Crystals of space group Cm and their volume per atom, density, transverse speed of sound and shear modulus

For 11 crystals of space group Cm, the table gives the volume per atom, density, transverse speed of sound and shear modulus. These values come from calculations with PET-OMat-S, carried out in UPET. Whether all of these crystals can be made is not something such calculations reveal. Some of them exist only on paper.

```
crystal,volume per atom (Å³),density (g/cm³),transverse speed of sound (km/s),shear modulus (GPa)
Sc3AlGaN5,10.7,4.699,4.77,106.8
ZrHf2TiN4,11.3,10.109,3.68,136.9
ScAl3In2N6,13.0,4.695,3.93,72.5
GaB4P5,13.2,3.357,5.68,108.3
AlIn2N3,14.0,5.883,3.45,70.2
CrPd3Pt,14.9,12.611,2.28,65.5
Sc2FeBiO6,18.0,4.164,2.38,23.6
MgPb4SeS4,25.9,6.811,1.96,26.1
Al2Ga6In4Sb9As3,30.4,5.123,2.22,25.1
Ga2In2Sb3As,31.4,5.343,2.09,23.2
CsGeBr2Cl,37.2,3.579,1.22,5.4
```

As a rule, though not a strict one, the crystals with a larger volume per atom are those with a lower shear modulus. One exception is ZrHf2TiN4 compared with Sc3AlGaN5. Although the volume per atom of ZrHf2TiN4 is larger, at 11.3 Å³ against 10.7 Å³, its shear modulus of 136.9 GPa is higher than the 106.8 GPa of Sc3AlGaN5. The highest shear modulus in the table belongs to ZrHf2TiN4, at 136.9 GPa, and the lowest to CsGeBr2Cl, at 5.4 GPa. If we separate out the 4 crystals that contain nitrogen, their mean shear modulus is 96.6 GPa, against 39.6 GPa for the rest.